The following table gives the effective hole mass, elastic constant C33 and elastic constant C13 for 8 crystals that contain phosphorus. These values come from optB88-vdW calculations carried out in CP2K 2026.2.

| crystal | structure | hole mass (mₑ) | C33 (GPa) | C13 (GPa) |
|---|---|---|---|---|
| B2PN | R3m | 0.323 | 591 | 65.9 |
| Al3BAs2P2 | P3m1 | 0.281 | 201 | 35.8 |
| AlInAsP | P3m1 | 0.137 | 135 | 31.0 |
| GaAlP2 | P-4m2 | 0.276 | 125 | 56.9 |
| ZnGeP2 | I-42d | 0.171 | 115 | 50.2 |
| Al3As2P | I-4m2 | 0.276 | 113 | 52.1 |
| AlGa2As2P | I-4m2 | 0.143 | 106 | 46.1 |
| B2PN | P-6m2 | 0.132 | 34 | 3.0 |

Where the effective hole mass is larger, the elastic constant C13 is usually higher too. The trend does not hold for Al3BAs2P2 and ZnGeP2. Although the effective hole mass of Al3BAs2P2 is larger (0.281 mₑ compared with 0.171 mₑ), its elastic constant C13 is lower, at 35.8 GPa against 50.2 GPa.